I ran 6 films that contain aluminium through VASP at the PBE level. The table gives their density of states near the Fermi level, net spin moment per atom, mean nearest-neighbour distance and work function.

| crystal | crystal structure | film | DOS within 0.2 eV of the Fermi level (states/eV per atom) | net moment per atom (μB) | mean nearest-neighbour distance (Å) | work function (eV) |
|---|---|---|---|---|---|---|
| AlCo(10-11) | R-3m | 9.3 Å | 0.676 | 0.63 | 2.429 | 4.311 |
| AlFe(110) | – | 8 Å, Al at the surface | 0.944 | 0.70 | 2.507 | 4.579 |
| TiAlCo2(110) | P4/mmm | 8.3 Å | 0.525 | 0.00 | 2.460 | 4.467 |
| AlCo2Pt(110) | – | 8 Å, Pt at the surface | 1.234 | 0.76 | 2.492 | 4.881 |
| AlFe2W(110) | Heusler | 6.2 Å | 0.907 | 0.01 | 2.469 | 4.726 |
| Al2Fe5B3(001) | – | 7 Å, Al at the surface | 0.646 | 0.65 | 2.044 | 4.040 |

- If you sort by density of states near the Fermi level, the mean nearest-neighbour distance mostly rises along with it. A higher density of states near the Fermi level tends to mean a larger mean nearest-neighbour distance.
- It doesn't hold for every pair. AlCo(10-11) has a density of states near the Fermi level of 0.676 states/eV per atom and TiAlCo2(110) one of 0.525 states/eV per atom. Still, the mean nearest-neighbour distance of AlCo(10-11) (2.429 Å) is smaller than that of TiAlCo2(110) (2.460 Å).
- TiAlCo2(110) has the lowest density of states near the Fermi level here, 0.525 states/eV per atom. At the other end is AlCo2Pt(110), with 1.234 states/eV per atom.